UPET 0.3.1 calculations with PET-OMAD-S provided the linear thermal expansion coefficient at 300 K, lattice parameter a and elastic constant C11 of the 14 crystals with the rock-salt structure in the table.

```
crystal  linear thermal expansion at 300 K (×10⁻⁶/K)   a (Å)  C11 (GPa)
CaTe                                           13.78  6.2916      95.42
ZrN                                             6.82  4.5504     530.37
InP                                            15.54  5.4615     171.39
NaCl                                           36.88  5.6107      53.77
SrSe                                           17.98  6.1972      98.92
VC                                              8.04  4.1165     587.19
CsF                                            36.84  5.9458      47.89
KBr                                            42.52  6.5490      34.96
HfB                                             7.32  4.7939     412.62
CaS                                            12.15  5.6331     134.71
SnAs                                           18.35  5.7106     134.70
MgO                                            10.96  4.2185     295.97
AlN                                             7.73  4.0471     441.27
SnSb                                           18.97  6.0822     126.83
```

The table shows a tendency for the elastic constant C11 and the linear thermal expansion coefficient at 300 K to vary in opposite directions. SnAs and CaTe are one exception. SnAs has the higher elastic constant C11 of the two, 134.70 GPa compared with 95.42 GPa, while its linear thermal expansion coefficient at 300 K, 18.35 ×10⁻⁶/K, is larger than that of CaTe, 13.78 ×10⁻⁶/K. The highest and lowest values of the elastic constant C11 are those of VC (587.19 GPa) and KBr (34.96 GPa).